Table of elastic constant C33, elastic constant C12 and Young's modulus for crystals of two elements

For 13 crystals of two elements, the elastic constant C33, elastic constant C12 and Young's modulus were calculated in UPET with PET-OMat-S, and the table collects the results.

```
crystal           C33 (GPa)  C12 (GPa)  Young's modulus (GPa)
MoN (NiAs type)      522.61     234.38                  352.5
RuW7 (P-4m2)         516.11     151.92                  289.3
NbB2 (P6/mmm)        407.50      87.63                  484.3
Ni3Au (R-3m)         276.28     157.94                  159.7
HfSi2 (P6_422)       274.66      68.34                  194.7
Cu6Pt (R-3m)         247.03     110.56                  152.6
Nb3Al5 (P4/mmm)      201.64     148.49                  156.5
HfCu3 (P6_3/mmc)     198.01     122.78                   74.8
Hf5S4 (I4/m)         189.70      78.40                  140.0
Si7Sn3 (R3m)         134.52      36.99                  100.7
Si7Ge3 (I-4m2)       133.56      22.87                  134.7
Th2Ag (I4/mcm)       106.61      74.26                   49.4
InPb (R-3m)           57.59      37.11                   18.6
```

The lowest elastic constant C12 in the table belonged to Si7Ge3 (22.87 GPa), the highest to MoN (234.38 GPa). Where the elastic constant C33 was higher, the elastic constant C12 was usually higher too.

One exception was NbB2: its elastic constant C33 was higher than that of Nb3Al5 (407.50 GPa against 201.64 GPa), yet its elastic constant C12 was lower (87.63 GPa against 148.49 GPa). A close match in elastic constant C33 between Ni3Au and HfSi2, 276.28 GPa and 274.66 GPa, did not carry over to the elastic constant C12, which was 157.94 GPa and 68.34 GPa. Averaged over the 3 crystals that contain silicon, the elastic constant C12 was 42.73 GPa, compared with 120.35 GPa for the others.